## Calculated maximum atomic spin moment and density of states near the Fermi level of point defects in crystals that contain cobalt

The table below lists the maximum atomic spin moment and density of states near the Fermi level of 12 point defects in crystals that contain cobalt, all calculated at the LDA level with GPAW 26.7.0. Structural relaxation had been carried out in advance with PBEsol.

```
crystal,crystal structure,defect,max. spin moment of an atom (μB),DOS within 0.4 eV of the Fermi level (states/eV per atom)
Nb3Co3Si2Ge,P-6,25% Ga,0.000,0.89
TaCo6W,P-6m2,16.7% Pt,0.001,0.87
TaNbCo6,Fm-3m,"Ta vacancy, cell of 31 atoms",0.404,1.35
Co3S4,Fd-3m,16.7% Al,0.523,0.65
Co,fcc,"Pt-doped, cell of 27 atoms",1.615,1.29
Co2Pt,CdI2 type,25% Cu,1.702,1.03
CoCu2Pt3,P3m1,16.7% Ir,1.773,0.85
CoNiPd,P-3m1,25% Zn,1.781,1.24
CsCoCl3,P6_3/mmc,25% Cu,2.428,0.70
Fe5Co3,Im-3m,"Co vacancy, cell of 31 atoms",2.578,0.89
Fe9Co7,Pm-3m,"Pt-doped, cell of 32 atoms",2.579,0.95
FeCo,CsCl type,"In-doped, cell of 32 atoms",2.592,1.02
```

The density of states near the Fermi level does not appear to follow the maximum atomic spin moment in any consistent way here.